Layer spacing and effective electron mass of sheets that contain sulfur: calculated values

I calculated the layer spacing and effective electron mass of 7 sheets that contain sulfur with LDA, using VASP, and the values are collected below.

| crystal | form | layer spacing (Å) | electron mass (mₑ) |
|---|---|---|---|
| WMoSeS3 | 2 layers | 6.1651 | 0.797 |
| MoS2 | 3 layers | 6.0020 | 0.612 |
| WSeS | 3 layers | 6.2107 | 0.573 |
| HfSeS | 3 layers | 5.8502 | 0.358 |
| PtS2 | 2 layers | 4.6207 | 0.346 |
| SnSeS | 4 layers | 5.8041 | 0.346 |
| Bi2Te2S | 2 layers | 9.7151 | 0.072 |

The layer spacing ranges from 4.6207 Å for PtS2 to 9.7151 Å for Bi2Te2S. The effective electron mass and the layer spacing do not appear to be related in any clear way here.